**Computed data for point defects in crystals that contain lithium: outward shift of the neighbours and maximum shift of a host atom**

All values in the table were calculated with MACE-MPA-0 in MACE and give the outward shift of the neighbours and maximum shift of a host atom of 10 point defects in crystals that contain lithium.

```
crystal      crystal structure                                             defect  mean outward shift of neighbours (Å)  max. shift of a host atom (Å)
Li2MnSiO4                I-42m                Si-on-Mn antisite, cell of 32 atoms                                  −0.3                          0.444
Li2TiO3                   C2/c          O vacancy (site 1 of 2), cell of 35 atoms                                   0.2                          0.273
CaLiP                    P-62m                       Li vacancy, cell of 26 atoms                                   0.0                          0.159
Li6MoGeO8                   P2  Mo-on-Li antisite (site 5 of 6), cell of 32 atoms                                   0.0                          0.141
Li2AlAg                  F-43m                Ag-on-Al antisite, cell of 32 atoms                                   0.0                          0.132
LiIn2Pt                Heusler                       Pt vacancy, cell of 31 atoms                                  −0.1                          0.088
Li2MgZnAg4                R-3m                Mg-on-Li antisite, cell of 32 atoms                                   0.0                          0.065
Sr2Li2Mg2O5              P-3m1         O vacancy (next to 6 Sr), cell of 32 atoms                                   0.1                          0.052
LiYGa4                   P-6m2                       Li vacancy, cell of 35 atoms                                   0.0                          0.034
LiAg2                CdI2 type                Li-on-Ag antisite, cell of 27 atoms                                   0.0                          0.028
```

Across the table, the outward shift of the neighbours gives no clear indication of the maximum shift of a host atom. In the table, the largest maximum shift of a host atom belongs to the Si-on-Mn antisite in Li2MnSiO4 (0.444 Å) and the smallest maximum shift of a host atom to the Li-on-Ag antisite in LiAg2 (0.028 Å). The mean maximum shift of a host atom is 0.228 Å for the 4 crystals that contain oxygen and 0.084 Å for the others.